### Computed values of minimum direct gap and electron affinity for films with (110) faces

Below are 8 films with (110) faces with their minimum direct gap and electron affinity. All values are calculated, with HSE06 in VASP. I had relaxed the crystal structures with PBEsol before these calculations.

| crystal | crystal structure | film | minimum direct gap (eV) | electron affinity (eV) |
|---|---|---|---|---|
| TiO2(110) | C2/m | 10.7 Å | 4.4 | 4.0 |
| AlSb(110) | zinc blende | 17.4 Å | 1.9 | 4.0 |
| CaH2(110) | fluorite | 22.8 Å | 1.3 | 1.8 |
| YScN2(110) | P4/mmm | 9.4 Å | 1.1 | 2.6 |
| KH(110) | rock salt | 4.0 Å | 3.6 | 0.8 |
| SiGeO4(110) | C222_1 | 15.0 Å | 6.0 | 3.7 |
| YVO4(110) | I4_1/amd | 5.0 Å | 4.7 | 3.9 |
| Si2N2O(110) | Cmc2_1 | 9.4 Å | 5.4 | 2.5 |

Knowing the minimum direct gap of a crystal in this table tells little about its electron affinity. Separating out the 4 crystals that contain oxygen gives a mean minimum direct gap of 5.1 eV for them and 2.0 eV for the rest. Of the crystals listed, SiGeO4(110) has the largest minimum direct gap (6.0 eV) and YScN2(110) the smallest minimum direct gap (1.1 eV).